Computed bulk modulus and Young's modulus of crystals of two elements

Each row holds one of 13 crystals of two elements. The columns give the bulk modulus and Young's modulus, calculated with CHGNet 0.3.0 in the chgnet package.

| crystal | bulk modulus (GPa) | Young's modulus (GPa) |
|---|---|---|
| LaSb (rock salt) | 33.4 | 14 |
| HgSe (zinc blende) | 44.9 | 6 |
| SnSe (rock salt) | 46.3 | 8 |
| CdSe (zinc blende) | 50.1 | 38 |
| Ag3Au (Cu3Au type) | 84.6 | 49 |
| FeNi (P4/mmm) | 105.8 | 79 |
| Gd2O3 (R-3c) | 121.7 | 115 |
| Au3Pd (Cu3Au type) | 145.7 | 40 |
| WO3 (P4/nmm) | 164.3 | 207 |
| Ta3Mo (P4/mmm) | 194.4 | 76 |
| WP (WC type) | 195.7 | 95 |
| GeC (zinc blende) | 203.5 | 73 |
| AuPt (P4/mmm) | 206.9 | 76 |

Among these crystals, the bulk modulus is highest for AuPt (206.9 GPa). It is lowest for LaSb (33.4 GPa). The Young's modulus mostly rises with the bulk modulus. Crystals with a higher bulk modulus usually show a higher Young's modulus. Against the trend, the Young's modulus of GeC is lower than that of Gd2O3, at 73 GPa against 115 GPa. This holds although the bulk modulus of GeC is higher, at 203.5 GPa against 121.7 GPa.